Results on mean nearest-neighbour distance, density and density of states near the Fermi level for crystals that contain tantalum

So far, 8 crystals that contain tantalum have been calculated with PBE+D3(BJ) in GPAW 26.7.0, and their mean nearest-neighbour distance, density and density of states near the Fermi level are listed in the table. The column of mean atomic masses follows from each formula and needs no calculation.

```
crystal            mean nearest-neighbour distance (Å)  mean atomic mass (u)  density (g/cm³)  DOS within 0.2 eV of the Fermi level (states/eV per atom)
TaPC2 (R3m)                                     1.8594                    59              8.5                                                       0.73
TaAlS4 (P-6m2)                                  2.4335                    56              5.2                                                       0.91
TaPtSe2S2 (P-3m1)                               2.4941                   100              8.4                                                       0.34
TiTaSe2S2 (P-6m2)                               2.5110                    75              6.3                                                       0.48
ZrTaS4 (P-6m2)                                  2.5175                    67              5.5                                                       0.44
Ta2Se3S (P3m1)                                  2.5527                   105              8.6                                                       0.77
TaPtSe4 (P2/m)                                  2.5562                   115              8.8                                                       0.55
HfTaTe2Se2 (Pm)                                 2.6802                   129              8.7                                                       0.45
```

At 2.6802 Å, the mean nearest-neighbour distance of HfTaTe2Se2 is the largest in the set, while TaPC2 comes lowest with 1.8594 Å. Where the mean atomic mass is higher, the mean nearest-neighbour distance is usually larger too. For TaPtSe2S2 and ZrTaS4, things go the other way: TaPtSe2S2 leads in mean atomic mass with 100 u against 67 u, but its mean nearest-neighbour distance is smaller, at 2.4941 Å compared with 2.5175 Å.